The following table summarizes the volumes per atom of 10 crystals of space group I4/mmm that contain silicon, as calculated with VASP 6.6.1 at the PBEsol level. Unlike the other columns, the mean atomic mass is determined by the composition alone and was not calculated.

```
crystal    volume per atom (Å³)  mean atomic mass (u)
Fe2Si                      10.4                    47
Co3NiSi8                   12.6                    38
Hf4Co4Si7                  13.5                    76
LuFe2Si2                   14.0                    69
ErNi2Si2                   14.5                    68
DyMn2Si2                   15.1                    66
NdNi2Si2                   15.1                    64
LuPd2Si2                   16.3                    89
NdPt2Si2                   17.1                   118
NdPd2Si2                   17.2                    83
```

Crystals with a larger volume per atom tend to have a higher mean atomic mass as well. This tendency does not hold for NdNi2Si2 and Hf4Co4Si7. Although NdNi2Si2 has the larger volume per atom of the two (15.1 Å³ against 13.5 Å³), its mean atomic mass, 64 u, is lower than that of Hf4Co4Si7, 76 u. The volume per atom of NdPt2Si2 and NdPd2Si2 is almost the same (17.1 Å³ and 17.2 Å³), but their mean atomic mass differs clearly (118 u and 83 u).